### Band gaps of crystals of space group R3m that contain tellurium

For 15 crystals of space group R3m that contain tellurium, the table gives band gaps as calculated with PBE in FLEUR. Before these calculations, all structures had been relaxed with PBE+D3(BJ). The mean atomic mass is not a calculated result but follows from the formula.

| crystal | mean atomic mass (u) | band gap (eV) |
|---|---|---|
| MoTeS | 85.20 | 0.35 |
| MoTeSe | 100.84 | 0.57 |
| InSbTe2Se | 114.15 | 0.00 |
| ScInTeSe2 | 89.06 | 0.27 |
| Ga2TeSe | 86.50 | 0.29 |
| ScAsTeSe2 | 81.08 | 0.28 |
| InSbTe3 | 123.88 | 0.00 |
| InTlTe3 | 140.40 | 0.00 |
| BiAsTeSe2 | 113.89 | 0.42 |
| VTeSe | 85.84 | 0.00 |
| SnTeS | 92.79 | 0.00 |
| WTeSe | 130.14 | 0.73 |
| Sb2TeSeS | 96.43 | 0.54 |
| BiSbTe2S | 123.60 | 0.18 |
| Sb2Te2S | 106.16 | 0.46 |

InSbTe2Se and BiAsTeSe2 have nearly the same mean atomic mass, 114.15 u and 113.89 u, but clearly different band gaps, 0.00 eV and 0.42 eV. No clear link between mean atomic mass and band gap appears in these data.